### Point defects in crystals that contain tantalum and their defect formation energy and density of states near the Fermi level

This table presents the defect formation energy and density of states near the Fermi level of 7 point defects in crystals that contain tantalum. The values were computed with r2SCAN using VASP.

| crystal | crystal structure | defect | defect formation energy (eV) | DOS within 0.4 eV of the Fermi level (states/eV per atom) |
|---|---|---|---|---|
| TaMoC2 | P-6m2 | Mo vacancy, cell of 35 atoms | 5.65 | 0.427 |
| TaNb7As2P6 | Cm | Nb vacancy (site 2 of 7), cell of 31 atoms | 4.43 | 0.419 |
| TaCo4Ir | F-43m | Ta vacancy, cell of 23 atoms | 3.85 | 0.952 |
| Ta2NbVC4 | Pmm2 | V vacancy, cell of 31 atoms | 3.84 | 0.348 |
| Ta2W2Si7Ge | Cm | Si vacancy (site 4 of 7), cell of 35 atoms | 2.45 | 0.253 |
| TaSi2 | P6_222 | Si vacancy (site 1 of 2), cell of 26 atoms | 2.11 | 0.280 |
| TaNb2SiC4 | P3m1 | C interstitial, cell of 33 atoms | 1.90 | 0.338 |

At the upper end of the range of defect formation energies stands the Mo vacancy in TaMoC2 with 5.65 eV, and at the lower end the C interstitial in TaNb2SiC4 with 1.90 eV. A higher defect formation energy is usually accompanied by a higher density of states near the Fermi level in this table. An exception is the Si vacancy in Ta2W2Si7Ge compared with the C interstitial in TaNb2SiC4. Its defect formation energy is higher: 2.45 eV versus 1.90 eV. Its density of states near the Fermi level is lower: 0.253 states/eV per atom versus 0.338 states/eV per atom. A similar defect formation energy does not imply a similar density of states near the Fermi level: the Ta vacancy in TaCo4Ir and the V vacancy in Ta2NbVC4 have defect formation energies of 3.85 eV and 3.84 eV but densities of states near the Fermi level of 0.952 states/eV per atom and 0.348 states/eV per atom.

Defect energies are for neutral defects, with atoms exchanged with the pure elements.